## Elastic constant C11, formation energy and Young's modulus of crystals that contain molybdenum

For 18 crystals that contain molybdenum, the elastic constant C11, formation energy and Young's modulus below were calculated with PBEsol in Quantum ESPRESSO 7.5.

| crystal | structure | C11 (GPa) | formation energy (eV/atom) | Young's modulus (GPa) |
|---|---|---|---|---|
| CsLaMoO5 | P4/nmm | 102 | -2.6265 | 28.5 |
| BeMoO4 | I-4 | 123 | -2.2713 | 73.3 |
| Al3Mo2 | I4/mmm | 182 | -0.0856 | 170.1 |
| HfMoSi | P3m1 | 215 | -0.1204 | 122.5 |
| Al5Mo | P6_322 | 245 | -0.2406 | 238.4 |
| AgMo3 | P4/mmm | 259 | 0.4203 | 181.0 |
| TiNbMo2 | Heusler | 310 | -0.0974 | 132.2 |
| MoN | wurtzite | 318 | -0.3232 | 165.0 |
| NbMoN | P3m1 | 379 | -0.6104 | 260.4 |
| TaRuWMo | F-43m | 459 | -0.0928 | 321.2 |
| AgPtMo6 | Pm-3 | 488 | 0.1129 | 228.7 |
| WMo | CsCl type | 529 | -0.0153 | 375.0 |
| W2Mo | I4/mmm | 531 | -0.0085 | 381.8 |
| PtIrMo6 | Pm-3 | 535 | -0.1030 | 271.4 |
| Nb3MoN4 | P-6m2 | 616 | -1.0957 | 470.8 |
| TaMoC2 | P4/mmm | 630 | -0.2969 | 535.0 |
| Ta2MoN3 | P-6m2 | 641 | -1.0643 | 517.9 |
| W2MoN3 | P-6m2 | 673 | -0.4046 | 446.7 |

As a rule, a higher elastic constant C11 goes with a higher Young's modulus in this table. Compare MoN and Al5Mo: the elastic constant C11 is 318 GPa against 245 GPa, the Young's modulus 165.0 GPa against 238.4 GPa, so MoN combines a higher elastic constant C11 with a Young's modulus that is lower. W2MoN3 has the highest elastic constant C11 in the table (673 GPa), and CsLaMoO5 has the lowest (102 GPa). Averaged over the 3 crystals that contain tantalum, the elastic constant C11 is 577 GPa. The remaining crystals average 367 GPa.